For 9 films with (110) faces the table gives surface energy, minimum direct gap and mean nearest-neighbour distance, each value calculated at the r2SCAN level with VASP 6.6.1.

| crystal | crystal structure | film | surface energy (J/m²) | minimum direct gap (eV) | mean nearest-neighbour distance (Å) |
|---|---|---|---|---|---|
| InSb(110) | zinc blende | 13.8 Å | 0.4 | 0.786 | 2.83 |
| HgS(110) | zinc blende | 4.2 Å | 0.2 | 1.468 | 2.47 |
| Cs2PtBr6(110) | Fm-3m | 7.5 Å | 0.1 | 1.887 | 2.76 |
| SrSe(110) | rock salt | 13.2 Å | 0.8 | 2.435 | 3.06 |
| AlAs(110) | zinc blende | 4.1 Å | 0.7 | 2.585 | 2.38 |
| BaO2(110) | I4/mmm | 10.7 Å | 0.5 | 2.926 | 1.89 |
| SrC2(110) | I4/mmm | 5.8 Å | 0.4 | 3.011 | 1.76 |
| BeS(110) | zinc blende | 20.7 Å | 0.7 | 3.758 | 2.09 |
| RbNaF2(110) | P4/mmm | 5.3 Å | 0.1 | 5.191 | 2.41 |

Looking across the table, a larger mean nearest-neighbour distance tends to come with a smaller minimum direct gap. The tendency does not hold for every pair. RbNaF2(110) has the larger mean nearest-neighbour distance (2.41 Å against 1.89 Å for BaO2(110)), yet its minimum direct gap of 5.191 eV is larger than that of BaO2(110), at 2.926 eV. We see the same kind of exception again with SrSe(110) and HgS(110). Here SrSe(110) has the larger mean nearest-neighbour distance, 3.06 Å against 2.47 Å for HgS(110), so you might expect its minimum direct gap to follow, but the minimum direct gap of SrSe(110) is larger, at 2.435 eV compared with 1.468 eV. The mean nearest-neighbour distance of AlAs(110) is 2.38 Å and that of RbNaF2(110) is 2.41 Å, about the same. Their minimum direct gaps, though, come out quite different: 2.585 eV and 5.191 eV. If you run down the column, SrSe(110) has the largest mean nearest-neighbour distance at 3.06 Å, and SrC2(110) has the smallest at 1.76 Å.